# Calculated Poisson's ratio, Debye temperature and Young's modulus of crystals of space group I-42d

Using UPET 0.3.1 at the PET-OMat-S level, we calculated the Poisson's ratio, Debye temperature and Young's modulus of 8 crystals of space group I-42d. The table summarizes the results.

```
crystal	Poisson's ratio	elastic Debye temperature (K)	Young's modulus (GPa)
Ga2SiS	0.24	374.2	94
Ga2SiSe	0.24	326.0	86
InCuSe2	0.33	218.9	54
ZnGeSb2	0.29	212.1	54
GaAgSe2	0.34	207.8	49
Tl2GeTe	0.29	141.8	36
NaGaSe2	0.34	177.0	26
HfSe2	0.21	100.1	13
```

- Among these crystals, the Young's modulus of Ga2SiS is highest, at 94 GPa. That of HfSe2 is lowest, at 13 GPa.
- A higher Young's modulus mostly goes with a higher Debye temperature.
- Compared with NaGaSe2, Tl2GeTe has a higher Young's modulus, 36 GPa against 26 GPa, and nevertheless a lower Debye temperature, 141.8 K against 177.0 K.
- Averaged over the 4 crystals that contain gallium, the Young's modulus is 64 GPa. The remaining crystals average 39 GPa.